Calculated band gap and electron affinity of films with (010) faces

This table contains 13 films with (010) faces. Their band gap and electron affinity were computed in Quantum ESPRESSO with PBEsol.

| crystal | crystal structure | film | band gap (eV) | electron affinity (eV) |
|---|---|---|---|---|
| YTlBr4(010) | Cmmm | 15.7 Å | 2.79 | 3.621 |
| HfTiO4(010) | P2_12_12 | 7.6 Å | 2.66 | 3.851 |
| ZnCd3Te4(010) | Cm | 11.3 Å | 1.57 | 3.730 |
| Si2P2S(010) | Cmc2_1 | 12.5 Å | 1.21 | 4.379 |
| AlGaIn3P5(010) | Imm2 | 8.1 Å | 1.10 | 4.170 |
| Zn3CdO4(010) | Cm | 8.3 Å | 0.99 | 4.942 |
| InAlN2(010) | – | 12 Å, In at the surface | 0.98 | 4.237 |
| Ca2ZrSnS6(010) | P2_1/c | 14.0 Å | 0.90 | 5.182 |
| Ga3SbAs2(010) | Cc | 7.1 Å | 0.82 | 3.974 |
| SiSn(010) | Amm2 | 16.9 Å, H-capped | 0.69 | 3.738 |
| ScAlN2(010) | C2/m | 4.5 Å | 0.38 | 3.465 |
| CdHg2Te3(010) | Imm2 | 20.7 Å | 0.31 | 4.665 |
| Si4GeC(010) | Imm2 | 3.6 Å | 0.18 | 4.227 |

For YTlBr4(010) a band gap of 2.79 eV was obtained, the largest in the set, and for Si4GeC(010) one of 0.18 eV, the smallest. The electron affinity does not follow the band gap in any clear way here.